**Point defects in crystals that contain sulfur: distance to the site's neighbours, maximum gap near the Fermi level and change in volume per atom**

The distance to the site's neighbours, maximum gap near the Fermi level and change in volume per atom tabulated here were calculated for 10 point defects in crystals that contain sulfur. The calculations used r2SCAN+D4 and were run in the unnamed code.

| crystal | crystal structure | defect | mean distance to neighbours (Å) | max. gap near the Fermi level (eV) | change in volume (%) |
|---|---|---|---|---|---|
| AlAgSeS | R3m | 25% Zn, +3% biaxial strain in the (0001) plane | 2.2319 | 0.227 | 0.04 |
| In2S3 | R-3c | Sb-doped, cell of 40 atoms | 2.8306 | 0.354 | 2.03 |
| Zn2In2S5 | R3m | Br-doped, cell of 36 atoms | 2.4204 | 0.427 | 2.48 |
| Sr2ZnCu2S2O2 | I4/mmm | 25% Cl | 2.8953 | 0.464 | 4.67 |
| Ag3AsS4 | Pmn2_1 | Te-doped, cell of 32 atoms | 2.7178 | 0.712 | 2.61 |
| Zn3Cd2Se4S | R3m | In-doped, cell of 40 atoms | 2.6014 | 1.075 | 0.96 |
| GaS | R-3m | Cl-doped, +2.4% biaxial strain in the (0001) plane, cell of 64 atoms | 2.5504 | 1.262 | -0.22 |
| LiAuS | Fddd | Zn-doped, cell of 24 atoms | 2.3710 | 1.597 | -0.47 |
| CuBS2 | I-42d | 10% Zn | 2.2999 | 1.829 | 0.48 |
| BaAl2Se2S2 | Cccm | O-doped, cell of 28 atoms | 1.7766 | 3.771 | -2.29 |

Crystals with a larger distance to the site's neighbours tend, on the whole, to have a larger change in volume per atom as well. In-doped Zn3Cd2Se4S and Br-doped Zn2In2S5 illustrate an exception: the distance to the site's neighbours of In-doped Zn3Cd2Se4S (2.6014 Å) is larger than that of Br-doped Zn2In2S5 (2.4204 Å), but the change in volume per atom of In-doped Zn3Cd2Se4S (0.96 %) is smaller than that of Br-doped Zn2In2S5 (2.48 %).

In terms of change in volume per atom, Sr2ZnCu2S2O2 with 25% Cl (4.67 %) and O-doped BaAl2Se2S2 (-2.29 %) mark the two ends of the range. If the table is divided according to whether the crystals contain zinc, the 3 that do have a mean change in volume per atom of 2.70 % and the rest 0.31 %.